Table of net spin moment per atom and density of states near the Fermi level for crystals of two elements

Listed are 15 crystals of two elements with their net spin moment per atom and density of states near the Fermi level, as calculated with LDA in SIESTA 5.4.2. The crystal structures were relaxed beforehand with PBEsol.

```
crystal           net moment per atom (μB)  DOS within 0.2 eV of the Fermi level (states/eV per atom)
Fe3Ni (R-3m)                         1.989                                                      1.100
Fe6Ru (C2/m)                         1.988                                                      1.033
VSe (wurtzite)                       1.480                                                      0.736
Fe2Ni3 (C2/m)                        1.382                                                      0.951
Mn3Sn (P6_3/mmc)                     1.133                                                      1.459
CoNi (CsCl type)                     1.115                                                      1.842
Co5Ir (Cmmm)                         1.115                                                      1.631
YCo5 (P6/mmm)                        1.080                                                      1.724
Co2Rh (C2/m)                         1.029                                                      1.630
Co2Ir (P-3m1)                        1.010                                                      1.004
FeB (Pnma)                           0.551                                                      0.807
AlFe (CsCl type)                     0.328                                                      1.082
CoRu (Pm)                            0.310                                                      1.395
V3Al (Pm-3n)                         0.000                                                      1.912
Al5Co3 (Im-3m)                       0.000                                                      0.587
```

The net spin moment per atom of Co2Rh (1.029 μB) is close to that of Co2Ir (1.010 μB), while the density of states near the Fermi level is 1.630 states/eV per atom and 1.004 states/eV per atom respectively. The table shows no clear relation between net spin moment per atom and density of states near the Fermi level. Crystals that contain aluminium, 3 in number, average a net spin moment per atom of 0.109 μB, the others 1.182 μB.